### Computed outward shift of the neighbours, defect formation energy and maximum shift of a host atom, point defects in crystals that contain mercury

Calculated outward shift of the neighbours, defect formation energy and maximum shift of a host atom for 13 point defects in crystals that contain mercury are tabulated here. Method: PET-OMAD-S, program: UPET.

| crystal | crystal structure | defect | mean outward shift of neighbours (Å) | defect formation energy (eV) | max. shift of a host atom (Å) |
|---|---|---|---|---|---|
| CdHg3Te3Se | Pmm2 | Hg-on-Cd antisite, cell of 32 atoms | 0.0 | 0.5 | 0.0 |
| HgPd2Sb | Heusler | Pd-on-Hg antisite, cell of 32 atoms | 0.0 | -0.3 | 0.1 |
| Ti3Hg | Pm-3n | Hg-on-Ti antisite, cell of 32 atoms | 0.0 | 1.6 | 0.2 |
| ZnHgS2 | P3m1 | Zn-on-Hg antisite, cell of 36 atoms | -0.2 | -1.4 | 0.2 |
| Zn7HgTe2S6 | P3m1 | Te-on-S antisite (site 2 of 6), cell of 48 atoms | 0.2 | 0.6 | 0.2 |
| CdHg5Te6 | P31m | Cd-on-Te antisite (site 2 of 3), cell of 36 atoms | 0.2 | 1.5 | 0.3 |
| HgSe | P3_121 | Hg vacancy, cell of 23 atoms | 0.1 | 1.4 | 0.3 |
| Hg2TeSe | P3m1 | Hg-on-Te antisite, cell of 36 atoms | 0.3 | 1.0 | 0.3 |
| HgS | wurtzite | Hg-on-S antisite, cell of 36 atoms | 0.4 | 1.8 | 0.4 |
| HgZnTe2 | P3m1 | Hg vacancy, cell of 35 atoms | -0.4 | 1.2 | 0.4 |
| Cd5HgTe3S3 | Pm | Cd vacancy (site 2 of 5), cell of 23 atoms | -0.3 | 2.2 | 1.3 |
| ZnHg4Te5 | R3m | Te vacancy (site 2 of 5), cell of 29 atoms | 0.2 | 1.7 | 1.9 |
| ZnHgTeS | P3m1 | Te vacancy, cell of 35 atoms | -0.5 | 1.9 | 2.9 |

The outward shift of the neighbours is largest for the Hg-on-S antisite in HgS and smallest for the Te vacancy in ZnHgTeS, at 0.4 Å and -0.5 Å. Knowing the outward shift of the neighbours of a crystal here says little about its maximum shift of a host atom.